This table gives the density and volume per atom of 6 crystals that contain phosphorus as calculated with BLYP in the unnamed code. The mean atomic mass is given for reference and is obtained from the formula alone.

```
crystal    structure  density (g/cm³)  mean atomic mass (u)  volume per atom (Å³)
LaP        rock salt              4.8                 84.94                  29.2
InP      zinc blende              4.3                 72.90                  28.0
GaP      zinc blende              3.8                 50.35                  21.9
AlP      zinc blende              2.2                 28.98                  21.5
MoP          WC type              6.9                 63.46                  15.3
BP       zinc blende              2.9                 20.89                  12.1
```

In the volume per atom column, the top value is found for LaP and the bottom value for BP, 29.2 Å³ and 12.1 Å³ respectively. In most pairs of crystals, the one with the larger volume per atom also has the higher mean atomic mass. The volume per atom of GaP is larger than that of MoP, 21.9 Å³ compared with 15.3 Å³, and still its mean atomic mass is lower: 50.35 u for GaP, 63.46 u for MoP. The series BP 12.1 Å³, AlP 21.5 Å³, GaP 21.9 Å³, InP 28.0 Å³ replaces one element by the next one down its group at each step, and the volume per atom increases every time.